## Table of calculated shear modulus and volume per atom for crystals that contain barium

For 13 crystals that contain barium, the shear modulus and volume per atom were calculated with optB88-vdW using CP2K. The results are collected in the following table.

| crystal | shear modulus (GPa) | volume per atom (Å³) |
|---|---|---|
| BaIBr (P3m1) | 5 | 45.709 |
| BaTiS3 (P3m1) | 11 | 24.156 |
| Ba3SrBiSb (Pmmm) | 15 | 44.101 |
| Ba3SrBiSb (Imm2) | 15 | 44.117 |
| Ba3SrSb2 (Immm) | 15 | 43.005 |
| BaZrS3 (P3m1) | 17 | 25.946 |
| Ba2ZrO4 (I4/mmm) | 56 | 17.414 |
| Ba2TiO4 (I4/mmm) | 58 | 15.751 |
| Ba2HfO4 (I4/mmm) | 62 | 16.976 |
| BaSnO3 (cubic perovskite) | 92 | 14.876 |
| Ba2TiSnO6 (Fm-3m) | 99 | 13.949 |
| BaTiO3 (cubic perovskite) | 111 | 13.094 |
| BaB6 (Pm-3m) | 130 | 11.207 |

A higher shear modulus mostly goes together with a smaller volume per atom in this table. The tendency does not hold for Ba3SrBiSb (Pmmm) and BaTiS3: with 15 GPa the shear modulus of Ba3SrBiSb (Pmmm) is higher than the 11 GPa of BaTiS3, while the volume per atom of Ba3SrBiSb (Pmmm), 44.101 Å³, is larger than that of BaTiS3, 24.156 Å³. Of the crystals in the table, BaB6 has the highest shear modulus at 130 GPa, and BaIBr the lowest at 5 GPa.